# Calculated band gaps for crystals that contain cadmium

For 11 crystals that contain cadmium, band gaps were computed using PBE0@PBE in GPAW 26.7.0, and the results are collected below. Structures used here were first relaxed at the LDA level. Mean atomic masses come from the formulas, not from the calculations.

| crystal | mean atomic mass (u) | band gap (eV) |
|---|---|---|
| Li6CdCl8 (Fm-3m) | 29.2 | 6.4 |
| CaCdSi2O6 (C2/c) | 30.5 | 6.2 |
| MgZn2CdO4 (P4mm) | 41.4 | 2.5 |
| CdSnO3 (R-3) | 55.8 | 3.5 |
| CdBiClO2 (Cmcm) | 77.8 | 3.8 |
| ZnCdHgS3 (Imm2) | 79.1 | 2.4 |
| Zn5CdHg2Se8 (Pm) | 92.0 | 2.1 |
| ZnCd2Te2Se (Imm2) | 104.1 | 2.2 |
| Ga2CdTe4 (I-4) | 108.9 | 2.4 |
| ZnCd5Te6 (P3m1) | 116.1 | 2.3 |
| In2CdTe4 (I-4) | 121.8 | 2.2 |

The band gap ranges from 2.1 eV for Zn5CdHg2Se8 to 6.4 eV for Li6CdCl8. Broadly, where the band gap is larger, the mean atomic mass is lower. ZnCd5Te6 and Zn5CdHg2Se8 go against this: ZnCd5Te6 has the larger band gap (2.3 eV against 2.1 eV), yet its mean atomic mass is higher, 116.1 u against 92.0 u.